**Crystals that contain tin: band gaps**

This record gives calculated band gaps for 11 crystals that contain tin. The calculations were run in the unnamed code with r2SCAN0. Structural relaxation had been done separately, with PBEsol. No calculation was needed for the mean atomic mass, which followed from the formula.

```
crystal	structure	band gap (eV)	mean atomic mass (u)
ZrTiSnPbO6	R3m	4.142	56.10
ZrTiSn2O6	R3m	4.154	47.25
La2SnPbO6	R-3	4.309	69.97
Si3Ge2SnN8	Pm	4.957	32.88
Ba2TiSnO6	Amm2	4.966	53.72
BaZr2SnO6	Pmm2	5.036	53.45
Hf3SnO8	P-4m2	5.267	65.18
TiSnPb2O6	Fm-3m	5.319	67.70
BaSrHfSnO6	P4/nmm	5.494	61.81
Sr2TiSnO6	Fm-3m	5.989	43.78
SnSiO4	P2_1	6.089	35.13
```

No clear relation between the band gap and the mean atomic mass was found in this table.